## Outward shift of the neighbours and maximum shift of a host atom of point defects in crystals that contain germanium

This table brings together 11 point defects in crystals that contain germanium and their outward shift of the neighbours and maximum shift of a host atom. The numbers come from PBEsol calculations run in VASP 6.6.1.

```
crystal     crystal structure                                                                        defect  mean outward shift of neighbours (Å)  max. shift of a host atom (Å)
ZnCu2GeTe4              I-42m  Te-on-Cu antisite, −0.5% biaxial strain in the (001) plane, cell of 32 atoms                                 0.284                          1.585
Si2GeSnO8                C2/m                                                  Si vacancy, cell of 35 atoms                                 0.191                          0.364
Si3GeO8                  Cmmm                                    Si vacancy (site 2 of 2), cell of 23 atoms                                 0.100                          0.120
SiGe                     P3m1                             Ge-on-Si antisite (site 3 of 4), cell of 32 atoms                                 0.034                          0.040
Li2CdGe2Sn                R3m                                   Li vacancy (10-fold site), cell of 23 atoms                                −0.025                          0.082
Si3Ge3N8                   Pm                                     N vacancy (site 5 of 8), cell of 27 atoms                                −0.033                          0.066
Ru4Si3Ge                   R3                    Ru vacancy (next to 1 Ge, 6 Ru and 6 Si), cell of 31 atoms                                −0.058                          0.193
ZrTi3Si3Ge                 Pm                                    Ti vacancy (site 1 of 3), cell of 31 atoms                                −0.067                          0.136
Si2GeN4                P2_1/m                                     N vacancy (site 2 of 4), cell of 27 atoms                                −0.076                          0.149
GeSn2Te2Se               P3m1                                           Ge-on-Se antisite, cell of 24 atoms                                −0.118                          0.165
Si5Ge                   I-4m2                                                  Ge vacancy, cell of 29 atoms                                −0.424                          0.506
```

Looking down the maximum shift of a host atom column, the largest value belongs to the Te-on-Cu antisite in ZnCu2GeTe4 (1.585 Å) and the smallest to the Ge-on-Si antisite in SiGe (0.040 Å). We looked for a connection between the outward shift of the neighbours and the maximum shift of a host atom in these data, but there is no clear one. The 8 crystals that contain silicon have a mean maximum shift of a host atom of 0.197 Å. The others average 0.611 Å.